## Computed change in volume per atom and distance to the site's neighbours of point defects in crystals that contain aluminium

Using PBEsol within VASP, we calculated the change in volume per atom and distance to the site's neighbours of 13 point defects in crystals that contain aluminium. The results are collected in the table.

<table>
<tr><th>crystal</th><th>crystal structure</th><th>defect</th><th>change in volume (%)</th><th>mean distance to neighbours (Å)</th></tr>
<tr><td>Mn2AlB2</td><td>Cmmm</td><td>25% C</td><td>-0.06</td><td>1.67</td></tr>
<tr><td>ZnAl4SnO8</td><td>C2/m</td><td>6.25% N</td><td>-1.17</td><td>1.92</td></tr>
<tr><td>AlW3C2</td><td>P6_3/mmc</td><td>5.56% Cr</td><td>-0.67</td><td>1.96</td></tr>
<tr><td>Ti3Ta3Al2C4</td><td>P3m1</td><td>11.1% V</td><td>-0.82</td><td>2.00</td></tr>
<tr><td>GaAlP2</td><td>Cm</td><td>12.5% Ni, +0.8% biaxial strain in the (001) plane</td><td>-1.15</td><td>2.22</td></tr>
<tr><td>GaAlN2</td><td>P3m1</td><td>4.17% Si</td><td>3.19</td><td>2.25</td></tr>
<tr><td>Zn3Al2S6</td><td>R3</td><td>4.17% P</td><td>0.16</td><td>2.32</td></tr>
<tr><td>HgAl2Se4</td><td>C2</td><td>10% Sn, +3% biaxial strain in the (110) plane</td><td>0.85</td><td>2.71</td></tr>
<tr><td>Al4CuRu</td><td>R-3m</td><td>In-doped, cell of 24 atoms</td><td>1.54</td><td>2.80</td></tr>
<tr><td>Ti2AlRu</td><td>P4/mmm</td><td>12.5% Ga</td><td>-0.15</td><td>2.86</td></tr>
<tr><td>Li3Al2</td><td>R-3m</td><td>7.14% Zn</td><td>-0.69</td><td>2.89</td></tr>
<tr><td>Al5Cd2</td><td>I4/mmm</td><td>Li-doped, cell of 35 atoms</td><td>-1.27</td><td>2.91</td></tr>
<tr><td>Al2In</td><td>CdI2 type</td><td>Cd-doped, cell of 27 atoms</td><td>1.21</td><td>3.06</td></tr>
</table>

Of all entries, GaAlN2 with 4.17% Si shows the largest change in volume per atom, 3.19 %, whereas the change in volume per atom of Li-doped Al5Cd2, -1.27 %, is the smallest. A comparison of the change in volume per atom with the distance to the site's neighbours yields no discernible pattern across this set.